## A table of crystals of space group Cm that contain selenium with their density and volume per atom

We calculated the density and volume per atom for 9 crystals of space group Cm that contain selenium with LDA in CP2K. The results are given in the table.

| crystal | density (g/cm³) | volume per atom (Å³) |
|---|---|---|
| Bi2Sb2Te5Se | 7.4 | 31.0 |
| BiAs3Te5Se | 6.8 | 28.0 |
| Cd3Hg3SeS5 | 6.5 | 25.1 |
| Sb4Te3Se3 | 6.5 | 28.4 |
| ScSb3Te5Se | 6.3 | 29.7 |
| Zn2CdTe2Se | 5.9 | 27.2 |
| TiSn2Se2S4 | 4.9 | 21.5 |
| Al3GaSe6 | 4.8 | 21.4 |
| Zn3Al3Sb2AsSe3 | 4.8 | 24.1 |

We split the table into the 5 crystals that contain tellurium and the others. The mean density was 6.6 g/cm³ for the first group and 5.2 g/cm³ for the second. The table showed a tendency for the volume per atom to be larger in crystals whose density was higher. One exception was BiAs3Te5Se. Its density of 6.8 g/cm³ was higher than the 6.3 g/cm³ of ScSb3Te5Se, but its volume per atom of 28.0 Å³ was smaller than the 29.7 Å³ of ScSb3Te5Se. We used the relation that density equals the mean atomic mass over the volume per atom. For masses in u and volumes in Å³, the result was multiplied by 1.6605 to obtain g/cm³.